Crystals that contain copper: calculated band gaps

We calculate the band gaps of 11 crystals that contain copper with mTASK in VASP, and the table below gives the results. The crystal structures come from an earlier relaxation with HSE06. The formula alone gives the mean atomic mass, so this column is not a calculated result.

| crystal | structure | mean atomic mass (u) | band gap (eV) |
|---|---|---|---|
| CuCSN | P6_3mc | 30.4 | 2.95 |
| AlCuO2 | R-3m | 30.6 | 2.65 |
| CuScO2 | R-3m | 35.1 | 3.20 |
| Cu2SiS3 | Cmc2_1 | 41.9 | 2.15 |
| Cu4SiGeS6 | P1 | 45.6 | 1.35 |
| ZnCu2GeS4 | Ama2 | 49.2 | 1.28 |
| ZnCu2GeS4 | I-42m | 49.2 | 1.41 |
| Cu2GeS3 | Cc | 49.3 | 0.98 |
| SrCu2O2 | I4_1/amd | 49.3 | 2.39 |
| Cu2ZnSnS4 | I-4 | 54.9 | 1.08 |
| GaCd2CuS4 | I-42m | 60.8 | 1.81 |

The band gap is largest for CuScO2, at 3.20 eV, and smallest for Cu2GeS3, at 0.98 eV. Sorting the rows by mean atomic mass shows that the band gap mostly drops along the way, so a higher mean atomic mass tends to mean a smaller band gap. SrCu2O2 and Cu4SiGeS6 go against this tendency. The mean atomic mass of SrCu2O2 is higher (49.3 u against 45.6 u), yet its band gap is larger (2.39 eV against 1.35 eV). A second exception involves GaCd2CuS4 and ZnCu2GeS4 (Ama2): GaCd2CuS4 has the higher mean atomic mass (60.8 u against 49.2 u), yet its band gap is larger than that of ZnCu2GeS4 (Ama2) (1.81 eV against 1.28 eV). A close match in mean atomic mass (49.2 u for ZnCu2GeS4 (I-42m), 49.3 u for SrCu2O2) does not carry over to the band gap, which is 1.41 eV for ZnCu2GeS4 (I-42m) and 2.39 eV for SrCu2O2. Averaged over the 8 crystals that contain sulfur, the band gap is 1.63 eV, against 2.75 eV for the remaining crystals.